Calculated formation energy, maximum zone-centre phonon frequency without LO shift and elastic constant C33 for crystals of space group P-6m2

For this table we calculated the formation energy, maximum zone-centre phonon frequency without LO shift and elastic constant C33 of 18 crystals of space group P-6m2, using SevenNet-l3i5 as implemented in SevenNet 0.13.0. These calculations cover properties, not whether a crystal can be made, and some of the crystals listed are purely hypothetical.

```
crystal    formation energy (eV/atom)  max. phonon at Γ, no LO shift (cm⁻¹)  C33 (GPa)
SrMg4Ti                          0.15                                   320       44.5
Cu5Sn3                           0.11                                   224      129.9
BaNa4CS                          0.09                                   271       48.9
AgAu2Sb                          0.09                                   148      130.9
Mn3Fe3Sn2                        0.04                                   272      291.0
AgAu2Pd                         -0.06                                   165      216.2
MgTaInC                         -0.18                                   566      136.2
TiCo6Mo                         -0.20                                   275      349.4
Ti6BiSb                         -0.26                                   227      166.8
NbAlWC                          -0.29                                   554      296.4
NbAlMoC                         -0.36                                   522      243.9
TiPd4Ge                         -0.55                                   220      189.5
TiNbAlC                         -0.68                                   545      238.3
Ta2MoN3                         -0.85                                   631      763.7
TiNb2CN2                        -0.86                                   610      623.7
ZnGa2PbO6                       -1.08                                   664      160.6
Al2CuHgO4                       -1.97                                   730      300.0
Al2TlCuO4                       -2.01                                   758      442.9
```

The highest elastic constant C33 in this set belongs to Ta2MoN3 (763.7 GPa). The lowest belongs to SrMg4Ti (44.5 GPa). Crystals with a higher elastic constant C33 tend to have a lower formation energy, though not in every case. The trend does not hold for TiCo6Mo and ZnGa2PbO6. TiCo6Mo has a higher elastic constant C33 than ZnGa2PbO6 (349.4 GPa and 160.6 GPa). Its formation energy of -0.20 eV/atom is still higher than the -1.08 eV/atom of ZnGa2PbO6. Of the crystals in the table, 3 contain molybdenum. Their mean elastic constant C33 is 452.3 GPa, while the rest average 227.7 GPa.